**Computed Poisson's ratio, volume per atom and shear modulus of selected crystals that contain silicon**

For 6 crystals that contain silicon, the Poisson's ratio, volume per atom and shear modulus were calculated with MACE-MPA-0 using MACE, and the results are given below.

```
crystal	Poisson's ratio	volume per atom (Å³)	shear modulus (GPa)
NiPd2RuSi8 (Cm)	0.4315	15.3	17.9
Ru2SiGe (P4/mmm)	0.3463	13.2	97.8
ZrTiSi2 (Pmmm)	0.3433	16.5	40.4
CoIr3Si4 (Pm)	0.2980	13.8	87.9
Ti5NiSiPbB (Pm)	0.2827	15.2	68.3
SiGe2SnO8 (C2/c)	0.2497	9.9	127.9
```

As a tendency, the shear modulus decreases as the volume per atom increases, so crystals with a larger volume per atom mostly show a lower shear modulus. ZrTiSi2 goes against this tendency: its volume per atom is larger than that of NiPd2RuSi8 (16.5 Å³ against 15.3 Å³), yet its shear modulus is higher (40.4 GPa against 17.9 GPa).